Gathered in the table are 6 crystals of space group Immm, together with their maximum atomic spin moment, formation energy and density as calculated with the unnamed plane-wave code using r2SCAN.

```
crystal,max. spin moment of an atom (μB),formation energy (eV/atom),density (g/cm³)
Ir3WO8,0.358,-1.2561,11.3
Ti2NbVO8,1.443,-3.0627,4.8
BaSrCo6O8,2.287,-1.4312,5.3
Th2MnN3,2.417,-1.5553,10.7
Al2InFe3Co6,2.996,-0.2519,8.0
Sr2FeO3,3.478,-2.4793,5.2
```

Taken together, the entries show the density growing with the formation energy in most cases, so that a higher formation energy mostly goes with a higher density. A counterexample is provided by BaSrCo6O8, whose formation energy is higher than that of Th2MnN3 (-1.4312 eV/atom against -1.5553 eV/atom) while its density is lower (5.3 g/cm³ against 10.7 g/cm³). At one end of the range of densities stands Ir3WO8 with 11.3 g/cm³, at the other Ti2NbVO8 with 4.8 g/cm³.